**Films that contain zirconium compared by density of states near the Fermi level and work function**

This covers 7 films that contain zirconium. The density of states near the Fermi level and work function in the table were all obtained from optB88-vdW calculations in SIESTA. Before these calculations, the structures had been relaxed with PBEsol, which is another method.

```
crystal          crystal structure   film  DOS within 0.2 eV of the Fermi level (states/eV per atom)  work function (eV)
ZrCuSiAs(100)               P4/nmm  9.1 Å                                                       0.40                 4.5
ZrFe2Si2(100)               I4/mmm  3.8 Å                                                       0.87                 4.5
MgZrInRu(110)                 P4mm  6.9 Å                                                       0.78                 3.9
SrZrBi2(11-20)                R-3m  6.5 Å                                                       0.85                 3.4
Zr2Ga(100)                  I4/mcm  6.6 Å                                                       1.25                 3.0
Zr2HfTiN2(010)                Amm2  7.6 Å                                                       0.90                 2.8
Zr2HfTi3N6(100)               C2/m  9.3 Å                                                       0.39                 2.7
```

As far as this table goes, the work function doesn't follow the density of states near the Fermi level in any consistent way.